Results for crystals that contain vanadium: density of states near the Fermi level, elastic constant C11, Debye temperature and elastic constant C44

Using VASP at the PBEsol level, I obtained the density of states near the Fermi level, elastic constant C11, Debye temperature and elastic constant C44 of 9 crystals that contain vanadium, as listed below.

| crystal | structure | DOS within 0.2 eV of the Fermi level (states/eV per atom) | C11 (GPa) | elastic Debye temperature (K) | C44 (GPa) |
|---|---|---|---|---|---|
| ZrV3C4 | Pm-3m | 0.55 | 597 | 863.3 | 171.94 |
| VWN | R3m | 0.62 | 458 | 423.7 | 83.67 |
| V2AlC | R-3m | 0.81 | 342 | 568.8 | 34.41 |
| HfVCN | P4/mmm | 0.61 | 484 | 650.7 | 173.11 |
| VN | WC type | 0.15 | 669 | 1065.7 | 296.74 |
| Ti2VC3 | I4/mmm | 0.35 | 539 | 960.6 | 186.78 |
| VNiSi | half-Heusler | 1.32 | 269 | 524.4 | 92.66 |
| V2C | CdI2 type | 0.54 | 467 | 596.9 | 48.13 |
| TaVW2 | P4/mmm | 0.75 | 367 | 305.6 | 74.22 |

In this table VNiSi has the highest density of states near the Fermi level, 1.32 states/eV per atom, and VN the lowest, 0.15 states/eV per atom. Crystals with a higher density of states near the Fermi level mostly have a lower elastic constant C11. The tendency does not hold for ZrV3C4 and Ti2VC3: although the density of states near the Fermi level of ZrV3C4 (0.55 states/eV per atom) is higher than that of Ti2VC3 (0.35 states/eV per atom), the elastic constant C11 of ZrV3C4 (597 GPa) is higher than that of Ti2VC3 (539 GPa).